## Distance to the site's neighbours and maximum gap near the Fermi level of tin-doped crystals from calculation

Using PBE in VASP 6.6.1, we calculated the distance to the site's neighbours and maximum gap near the Fermi level of 14 tin-doped crystals, which the table below summarizes.

```
crystal      crystal structure                             defect  mean distance to neighbours (Å)  max. gap near the Fermi level (eV)
CsAlO2                   Fd-3m         Sn-doped, cell of 32 atoms                            2.063                                1.87
SrTiO3        cubic perovskite         Sn-doped, cell of 40 atoms                            2.039                                1.88
MgZnAl4O8                F-43m         Sn-doped, cell of 28 atoms                            2.186                                2.88
PbS                  rock salt         Sn-doped, cell of 32 atoms                            2.965                                0.26
BPO4                       I-4         Sn-doped, cell of 30 atoms                            1.955                                4.28
ScSb3Te4Se2                  –  Sn-doped, sheet, cell of 20 atoms                            2.983                                0.64
In2O3                     R-3c         Sn-doped, cell of 30 atoms                            2.148                                0.62
Ga2AsP                    P3m1         Sn-doped, cell of 36 atoms                            2.583                                0.45
AlGaInP3                  Imm2         Sn-doped, cell of 30 atoms                            2.689                                0.66
Sc2GeTe4                 I-4m2         Sn-doped, cell of 35 atoms                            3.103                                0.42
TaNbO5                    Pmm2         Sn-doped, cell of 28 atoms                            2.050                                1.93
ScSbO4                    Cmmm         Sn-doped, cell of 24 atoms                            2.106                                1.00
InOF                      Fddd         Sn-doped, cell of 24 atoms                            2.132                                1.02
CrSi2                   P6_422         Sn-doped, cell of 27 atoms                            2.628                                0.25
```

- Where the distance to the site's neighbours is larger, the maximum gap near the Fermi level is usually smaller.
- Compared with Sn-doped CsAlO2, Sn-doped MgZnAl4O8 has a larger distance to the site's neighbours (2.186 Å against 2.063 Å) but a larger maximum gap near the Fermi level (2.88 eV against 1.87 eV), contrary to the trend.
- Values of the distance to the site's neighbours lie between 1.955 Å, for Sn-doped BPO4, and 3.103 Å, for Sn-doped Sc2GeTe4.
- Sn-doped MgZnAl4O8 and Sn-doped In2O3 are close in distance to the site's neighbours (2.186 Å versus 2.148 Å) but differ clearly in maximum gap near the Fermi level (2.88 eV versus 0.62 eV).